**Values of density of states near the Fermi level and Fermi velocity for a set of crystals of space group R-3m**

For 18 crystals of space group R-3m, I calculated the density of states near the Fermi level and Fermi velocity with RPBE in SIESTA 5.4.2, and the results are in the table below. Relaxation of the structures was done earlier, with PBEsol. As for the mean atomic mass, that is taken from the formula rather than calculated.

```
crystal  mean atomic mass (u)  DOS within 0.2 eV of the Fermi level (states/eV per atom)  mean Fermi velocity (×10⁵ m/s)
Co2PtRh                   104                                                       1.19                             3.4
RuRe                      144                                                       0.98                             5.7
AlGa                       48                                                       0.39                            14.3
NaMoO2                     38                                                       0.27                             6.4
AlIn                       71                                                       0.44                            13.8
Ag2Bi                     142                                                       0.29                            11.2
Co2RhRu                    80                                                       1.38                             3.5
AlCo2Rh                    62                                                       1.19                             2.4
Ti2CO                      31                                                       0.42                             4.8
PdIr                      149                                                       1.19                             4.1
Mo2N                       69                                                       0.56                             4.1
GaAgTe2                   108                                                       0.50                             7.0
GaInTe2                   110                                                       0.42                             9.3
Co2NiRh                    70                                                       1.25                             3.0
TiCrC2                     31                                                       0.47                             2.9
TaW                       182                                                       1.06                             5.1
Co2RhIr                   103                                                       1.40                             3.5
InAg2                     110                                                       0.30                            11.9
```

AlGa has the highest Fermi velocity in the table, at 14.3 ×10⁵ m/s, and AlCo2Rh the lowest, at 2.4 ×10⁵ m/s. Crystals with a higher Fermi velocity mostly have a lower density of states near the Fermi level, though not in every case.

Against this, PdIr has a higher Fermi velocity than TiCrC2 (4.1 ×10⁵ m/s against 2.9 ×10⁵ m/s), while its density of states near the Fermi level is higher: 1.19 states/eV per atom against 0.47 states/eV per atom. Another case is AlIn, which has a higher Fermi velocity than NaMoO2 (13.8 ×10⁵ m/s vs. 6.4 ×10⁵ m/s) and still ends up with a higher density of states near the Fermi level: 0.44 states/eV per atom, compared with 0.27 states/eV per atom for NaMoO2. The 3 crystals that contain indium have a mean Fermi velocity of 11.7 ×10⁵ m/s, and the others one of 5.4 ×10⁵ m/s.